The following table holds calculated values of the density of states near the Fermi level and defect formation energy for 11 point defects in crystals that contain tin. The calculations were done with PBE in GPAW 26.7.0.

| crystal | crystal structure | defect | DOS within 0.4 eV of the Fermi level (states/eV per atom) | defect formation energy (eV) |
|---|---|---|---|---|
| Si4GeSn2C5 | Pm | Si vacancy (site 4 of 4), cell of 23 atoms | 0.22 | 5.955 |
| Ge7Sn | P-43m | Sn vacancy, cell of 31 atoms | 0.26 | 2.509 |
| Cd2SnSe3 | P-3m1 | Se-on-Sn antisite, cell of 24 atoms | 0.12 | 1.697 |
| SnGeSiC | P3m1 | Ge vacancy, cell of 35 atoms | 0.15 | 1.680 |
| GeSn3C2 | P3m1 | Cu interstitial, cell of 25 atoms | 0.23 | 1.115 |
| Si3Ge4Sn | R3m | Ge vacancy (site 4 of 4), cell of 31 atoms | 0.19 | 1.016 |
| NbSnS2 | P6_3/mmc | Sn vacancy, cell of 31 atoms | 0.42 | 0.825 |
| KAu4Sn2 | I4/mcm | K interstitial, cell of 29 atoms | 0.33 | 0.636 |
| Cu2AuSn | Amm2 | Sn vacancy (site 2 of 2), cell of 31 atoms | 0.34 | 0.505 |
| GeSn | zinc blende | Li interstitial, cell of 33 atoms | 0.13 | −0.211 |
| Si4Ge2SnC3 | Cm | Si vacancy (site 2 of 4), cell of 29 atoms | 0.19 | −0.378 |

The density of states near the Fermi level ranges from 0.12 states/eV per atom for the Se-on-Sn antisite in Cd2SnSe3 to 0.42 states/eV per atom for the Sn vacancy in NbSnS2. No clear relation between the defect formation energy and the density of states near the Fermi level can be seen in this table. The energies listed are for neutral defects, where atoms are exchanged with the pure elements.